The values in the table are the elastic constant C33 and elastic constant C13 of 10 crystals of four elements, each calculated with SevenNet-l3i5 in SevenNet.

```json
[
  {"crystal": "Nb2AlCo7Mo3 (R3m)", "C33 (GPa)": 358.38, "C13 (GPa)": 182.30},
  {"crystal": "Na2MnZnO4 (P-6m2)", "C33 (GPa)": 76.80, "C13 (GPa)": 39.58},
  {"crystal": "Nb3SnPb2O9 (P4/mmm)", "C33 (GPa)": 303.59, "C13 (GPa)": 101.12},
  {"crystal": "Mn2ZnCdO4 (P4/mmm)", "C33 (GPa)": 196.95, "C13 (GPa)": 127.72},
  {"crystal": "ZrHfAlN3 (P3m1)", "C33 (GPa)": 419.84, "C13 (GPa)": 175.10},
  {"crystal": "Ba2ScSbO6 (P4/mmm)", "C33 (GPa)": 203.17, "C13 (GPa)": 66.06},
  {"crystal": "BaNaVF6 (P312)", "C33 (GPa)": 55.63, "C13 (GPa)": 36.15},
  {"crystal": "ScGaCu2O4 (P-3m1)", "C33 (GPa)": 432.17, "C13 (GPa)": 106.70},
  {"crystal": "Gd2TiAlO6 (P4/mmm)", "C33 (GPa)": 357.66, "C13 (GPa)": 118.26},
  {"crystal": "Ba2SrHf3O9 (P-3m1)", "C33 (GPa)": 274.03, "C13 (GPa)": 102.15}
]
```

The elastic constant C33 ranged from 55.63 GPa for BaNaVF6 to 432.17 GPa for ScGaCu2O4. Crystals with a higher elastic constant C13 mostly had a higher elastic constant C33 as well.

Not every pair followed this tendency. Mn2ZnCdO4 had the higher elastic constant C13 (127.72 GPa against 101.12 GPa for Nb3SnPb2O9), yet its elastic constant C33 was lower: 196.95 GPa against 303.59 GPa. A similar departure appeared when Nb2AlCo7Mo3 was set beside ScGaCu2O4. Although the elastic constant C13 of Nb2AlCo7Mo3 was higher, at 182.30 GPa to 106.70 GPa, its elastic constant C33 was lower, at 358.38 GPa against 432.17 GPa.